The following data cover 16 crystals of space group Pm. For each crystal they give the density and volume per atom, calculated with r2SCAN in GPAW.

```
crystal      density (g/cm³)  volume per atom (Å³)
Si8Ge3C5                 3.9                 13.50
Si3Ge5                   4.3                 21.79
LiAuH2S2                 4.5                 16.58
ZrTi3Si4                 4.6                 15.55
AlInSbAs                 4.9                 28.65
Zn4TeSeS2                5.0                 22.28
Ti3PdSi4                 5.1                 14.88
HfTi2NbSi8               5.5                 14.92
HfTi2NiSi4               6.1                 15.26
Zr2TiPtSi4               6.6                 16.89
Ni3PdSi3Ge               7.0                 13.05
ZrNi2PtSi4               7.3                 14.61
Hg4SeS3                  7.5                 27.19
Hf2TiNiSi4               7.6                 15.73
Pt2Ru2Si3Ge             10.7                 14.54
Pd2Pt6Si7Ge             11.2                 15.27
```

Within this table, the volume per atom and the density show no evident correlation. Two quantities fix the density: mean atomic mass and volume per atom. The density is the first divided by the second. For mass in u and volume in Å³, the factor 1.6605 gives g/cm³. At 28.65 Å³, the volume per atom of AlInSbAs is the largest in the set. At 13.05 Å³, that of Ni3PdSi3Ge is the smallest.